### Crystals that contain copper: computed volume per atom, static permittivity and effective electron mass

Using the unnamed code at the r2SCAN level, we obtain the volume per atom, static permittivity and effective electron mass of 11 crystals that contain copper, listed in the table.

\begin{tabular}{lrrr}
\hline
crystal & volume per atom (Å³) & static relative permittivity & electron mass (mₑ) \\
\hline
TaCu3SeS3 (R3m) & 21.19 & 6.3 & 1.2 \\
TaCu3Se4 (P-43m) & 22.75 & 6.8 & 1.1 \\
LiTaCu2Se4 (P-42m) & 25.01 & 5.7 & 1.0 \\
Y2InCu3O6 (C2/m) & 14.81 & 10.0 & 0.7 \\
CuAg2SeC3S2N3 (Cm) & 21.50 & 6.2 & 0.5 \\
CuAg2Se2C3SN3 (Cm) & 22.24 & 6.6 & 0.5 \\
CuAg2Se3C3N3 (Cm) & 23.34 & 6.4 & 0.5 \\
Sr2Cu2SeSF2 (P4mm) & 17.46 & 12.4 & 0.3 \\
LiCuIBr (P3m1) & 26.73 & 5.9 & 0.2 \\
Al2CuAgS4 (I-42m) & 19.70 & 7.8 & 0.2 \\
MgCu2SiSe3S (Cm) & 21.03 & 9.0 & 0.2 \\
\hline
\end{tabular}

Sorting by static permittivity, we find that the volume per atom mostly falls as the static permittivity rises. A case that does not fit is the comparison of TaCu3Se4 (static permittivity 6.8, volume per atom 22.75 Å³) with TaCu3SeS3 (static permittivity 6.3, volume per atom 21.19 Å³), where the higher static permittivity is accompanied by a larger volume per atom. A further exception appears for CuAg2Se3C3N3 and CuAg2SeC3S2N3. Although CuAg2Se3C3N3 has the higher static permittivity, with 6.4 against 6.2 for CuAg2SeC3S2N3, the calculation gives CuAg2Se3C3N3 a volume per atom of 23.34 Å³, which is larger than the 21.50 Å³ of CuAg2SeC3S2N3. Sr2Cu2SeSF2 has the highest static permittivity in the table (12.4), and LiTaCu2Se4 has the lowest static permittivity (5.7).